## The mean nearest-neighbour distance, density and Young's modulus of crystals that contain iron

What follows is a table of 6 crystals that contain iron together with their mean nearest-neighbour distance, density and Young's modulus. The values are not measured but calculated, using LDA as implemented in CP2K. The column of mean atomic masses is derived from the formulae and does not depend on the calculations.

```
crystal   structure  mean nearest-neighbour distance (Å)  density (g/cm³)  mean atomic mass (u)  Young's modulus (GPa)
Fe2SeS       Pmc2_1                                2.162            7.423                    56                    222
Fe3Ge2        P-6m2                                2.325            8.203                    63                    212
Mn3Fe    Cu3Au type                                2.415            9.193                    55                    433
FeCo        WC type                                2.371            9.895                    57                    428
FeO       rock salt                                2.096            6.475                    36                    145
FeSe2          Pnnm                                2.319            7.532                    71                    261
```

Of the crystals listed, Mn3Fe has the highest Young's modulus, 433 GPa, and FeO the lowest, at 145 GPa. The mean nearest-neighbour distance and the Young's modulus tend to go together: where the mean nearest-neighbour distance is larger, the Young's modulus is mostly higher as well. Compare Fe3Ge2 and Fe2SeS. Although the mean nearest-neighbour distance of Fe3Ge2 is larger (2.325 Å against 2.162 Å), its Young's modulus (212 GPa) is lower than the 222 GPa of Fe2SeS.